### Electron affinity and band gap for a set of films with (010) faces

The electron affinity and band gap of 6 films with (010) faces were obtained from vdW-DF2 calculations run in SIESTA 5.4.2, and the results are tabulated here. The calculations used structures previously relaxed with PBEsol.

| crystal | crystal structure | film | electron affinity (eV) | band gap (eV) |
|---|---|---|---|---|
| GaInN2(010) | Cm | 8.4 Å | 4.9 | 0.8 |
| PdSeS(010) | P2_1/c | 5.7 Å | 4.9 | 0.6 |
| Pb2O3(010) | Cmcm | 11.1 Å | 4.2 | 1.2 |
| YTaO4(010) | P2/c | 16.3 Å | 3.7 | 4.1 |
| NaLiY2Se4(010) | C2/m | 10.1 Å | 3.2 | 1.4 |
| Ge3Sn(010) | P2_1/m | 4.1 Å, H-capped | 3.2 | 2.5 |

Crystals with a larger band gap mostly had a smaller electron affinity. YTaO4(010) and NaLiY2Se4(010) went against this. With a band gap of 4.1 eV, YTaO4(010) exceeded NaLiY2Se4(010), at 1.4 eV, yet the electron affinity of YTaO4(010) was 3.7 eV and thus larger than the 3.2 eV of NaLiY2Se4(010).